Table of effective hole mass, density, effective electron mass and volume per atom: crystals that contain lanthanum

The table lists effective hole mass, density, effective electron mass and volume per atom for 8 crystals that contain lanthanum. All values were calculated with SCAN in VASP.

| crystal | structure | hole mass (mₑ) | density (g/cm³) | electron mass (mₑ) | volume per atom (Å³) |
|---|---|---|---|---|---|
| La6Ag2SiGeS14 | P3 | 1.2 | 4.79 | 1.0 | 23.1 |
| La2HSeSF | P3m1 | 1.4 | 5.77 | 0.4 | 19.6 |
| LaNbO4 | Cmmm | 1.3 | 5.59 | 0.8 | 14.7 |
| La2YAlO6 | P3m1 | 3.7 | 5.83 | 0.6 | 13.9 |
| LaScO3 | R-3c | 0.9 | 5.79 | 1.2 | 13.3 |
| LaLuTa2O8 | P2 | 2.5 | 8.70 | 1.8 | 12.8 |
| LaAlO3 | R-3c | 1.6 | 6.55 | 0.7 | 10.8 |
| LaLuAl2O6 | R32 | 1.0 | 7.42 | 1.5 | 10.4 |

Volume per atom and density tend to move in opposite directions. A larger volume per atom usually comes with a lower density. Against the trend, La2HSeSF has a larger volume per atom than LaNbO4, 19.6 Å³ against 14.7 Å³, and a density that is higher, 5.77 g/cm³ against 5.59 g/cm³. Mean atomic mass decides it. For La2HSeSF it is 68.1 u, for LaNbO4 only 49.3 u. Because density is mean atomic mass over volume per atom, La2HSeSF ends up denser than LaNbO4 in spite of its larger volume per atom. Of all entries, LaLuTa2O8 shows the highest density (8.70 g/cm³) and La6Ag2SiGeS14 the lowest (4.79 g/cm³).